Effective electron mass and band gap of crystals of space group Imm2

Table entries give the effective electron mass and band gap for 6 crystals of space group Imm2. These values come from r2SCAN+D3(BJ) calculations carried out in VASP. The structures were not relaxed at the level used here. They were relaxed beforehand with PBEsol. The mean atomic mass is not a calculated result. It follows directly from the chemical formula.

| crystal | electron mass (mₑ) | band gap (eV) | mean atomic mass (u) |
|---|---|---|---|
| SiGeSnCO8 | 0.39 | 2.7 | 30.0 |
| Mg2Zn3O5 | 0.28 | 2.1 | 32.5 |
| AlGaInN3 | 0.18 | 1.6 | 42.3 |
| SiGe2SnO8 | 0.28 | 2.5 | 35.0 |
| SiSnC2O8 | 0.43 | 3.0 | 24.9 |
| Al2GaSb2As | 0.17 | 0.9 | 73.7 |

A larger effective electron mass usually goes together with a lower mean atomic mass in this table. The effective electron mass ranges from 0.17 mₑ for Al2GaSb2As to 0.43 mₑ for SiSnC2O8. Among the 3 entries that contain silicon, the mean effective electron mass is 0.37 mₑ. Among the other entries, it is 0.21 mₑ. Such calculations do not establish that the crystals can be made. Some of them have been described only on paper.